# Volume per atom, band gap and elastic constant C33 of crystals that contain sulfur

For 10 crystals that contain sulfur I computed volume per atom, band gap and elastic constant C33 at the r2SCAN+D4 level in the unnamed code. The table gives the values.

| crystal | volume per atom (Å³) | band gap (eV) | C33 (GPa) |
|---|---|---|---|
| Li3SI (R3) | 20.953 | 4.1 | 51 |
| NaInS2 (R-3m) | 20.713 | 2.3 | 81 |
| Ga2SeS (P-6m2) | 23.142 | 1.7 | 33 |
| CuInS2 (P6_3/mmc) | 22.486 | 1.3 | 234 |
| CsS2O6 (R-3m) | 11.005 | 1.2 | 280 |
| Ga4TeSe2S (P3m1) | 25.300 | 1.1 | 30 |
| In2SeS (P-3m1) | 28.265 | 1.1 | 31 |
| Ag3SI (R3) | 23.146 | 1.0 | 65 |
| Bi2Te2S (R-3m) | 32.157 | 0.7 | 29 |
| MgHg3S4 (P3m1) | 24.920 | 0.4 | 94 |

- Sorting by elastic constant C33 shows a tendency: the crystals with a higher elastic constant C33 mostly have a smaller volume per atom.
- This does not hold for MgHg3S4 and Li3SI. Although MgHg3S4 has the higher elastic constant C33 (94 GPa against 51 GPa), its volume per atom of 24.920 Å³ is larger than that of Li3SI, 20.953 Å³.
- Another exception concerns CuInS2 and NaInS2: CuInS2 has the higher elastic constant C33 (234 GPa against 81 GPa), yet its volume per atom is larger than that of NaInS2 (22.486 Å³ against 20.713 Å³).
- Averaged over the 3 crystals that contain selenium, the elastic constant C33 is 31 GPa, against 119 GPa for the remaining ones.
- The largest value of elastic constant C33 in this set, 280 GPa, is that of CsS2O6. The smallest, 29 GPa, is that of Bi2Te2S.